Computed band gap and surface energy: films that contain oxygen

The table lists band gap and surface energy for 18 films that contain oxygen, calculated with PBEsol in the unnamed plane-wave code.

| crystal | crystal structure | film | band gap (eV) | surface energy (J/m²) |
|---|---|---|---|---|
| Mg4ZnO5(010) | Immm | 8.4 Å | 2.79 | 0.96 |
| W2CO(11-20) | P3m1 | 5.9 Å | 0.00 | 1.29 |
| YTaO4(100) | P2_1 | 5.1 Å | 2.97 | 1.15 |
| LiOsO3(11-20) | R-3c | 7.6 Å | 0.00 | 1.43 |
| NaHO(010) | P2_1/m | 10.1 Å | 2.68 | 0.41 |
| TiO2(100) | Pbcn | 4.5 Å | 3.11 | 1.21 |
| CoAgO2(11-20) | P6_3/mmc | 4.3 Å | 0.00 | 1.60 |
| TaGaO4(110) | I4_1/amd | 4.5 Å | 2.54 | 0.96 |
| ZrO2(100) | Pca2_1 | 7.9 Å | 3.59 | 1.36 |
| Sr2MgB2O6(100) | C2/m | 3.9 Å | 2.74 | 1.08 |
| Li2O(311) | antifluorite | 18.0 Å | 2.78 | 1.55 |
| Ba3ZnN2O(110) | P4/mmm | 8.6 Å | 0.44 | 0.41 |
| CsSeO4(001) | I4_1/amd | 14.6 Å | 0.00 | 0.10 |
| MoPbO4(001) | I4_1/a | 9.0 Å | 2.45 | 0.31 |
| AuO(110) | P2_1/c | 10.9 Å | 0.00 | 1.02 |
| GaBiO3(001) | Pcca | 9.9 Å | 1.82 | 1.26 |
| AlWO4(001) | P2_1/c | 10.0 Å | 0.00 | 1.41 |
| LaScO3(001) | Pnma | 11.3 Å | 3.63 | 1.22 |

The band gap and the surface energy show no clear relation in this table. The highest surface energy belongs to CoAgO2(11-20) (1.60 J/m²), the lowest to CsSeO4(001) (0.10 J/m²).